This file holds c/a ratio and shortest interatomic distance for 6 crystals that contain oxygen. The values come from PBEsol calculations run in the unnamed plane-wave code. The column for mean atomic mass is taken from the formula. No calculation was needed for it.

```
crystal            c/a  shortest distance (Å)  mean atomic mass (u)
AlZnInO4 (R3m)    7.87                  1.880                 38.74
ScAlCO (P6_3mc)   3.14                  1.803                 24.99
Ba2TaBiO6 (R-3)   2.40                  1.993                 76.06
LaNiO3 (R-3c)     2.39                  1.916                 49.12
CuBiTeO (P4/nmm)  2.38                  2.343                104.03
LaZnSbO (P4/nmm)  2.25                  2.388                 85.51
```

In most cases, the c/a ratio is smaller where the shortest interatomic distance is larger. This is a tendency, not a rule. AlZnInO4 is an exception. Its shortest interatomic distance is larger than that of ScAlCO (1.880 Å against 1.803 Å). Yet its c/a ratio is larger: 7.87 against 3.14.